We calculated the volume per atom and formation energy for 7 crystals that contain gallium with PET-OMat-S in UPET 0.3.1, and the results are listed below. Unlike the other columns, the mean atomic mass is not calculated from the crystal structure but from the formula alone.

```
crystal     structure  volume per atom (Å³)  mean atomic mass (u)  formation energy (eV/atom)
GaSiCN           P3m1                 11.02                  31.0                       -0.42
GaAlN2           P2/m                 12.10                  31.2                       -0.24
LiGa2CuS4        Aem2                 19.77                  42.3                       -0.77
Ga5InAs3P3         Pm                 23.22                  65.1                       -0.34
GaInAsP        Pmc2_1                 25.00                  72.6                       -0.29
AlGa3Sb2P2       Fmm2                 25.23                  67.7                       -0.24
Ga3SbAs2       C222_1                 25.78                  80.1                       -0.25
```

As a general tendency, the mean atomic mass is higher where the volume per atom is larger. AlGa3Sb2P2 and GaInAsP go against this. With 25.23 Å³, AlGa3Sb2P2 has the larger volume per atom (for GaInAsP it is 25.00 Å³), but the mean atomic mass of AlGa3Sb2P2, 67.7 u, is lower than that of GaInAsP, 72.6 u. The volume per atom runs from 11.02 Å³ for GaSiCN up to 25.78 Å³ for Ga3SbAs2. The crystals that contain arsenic, 3 in all, have a mean volume per atom of 24.67 Å³, while the other crystals have a mean of 17.03 Å³.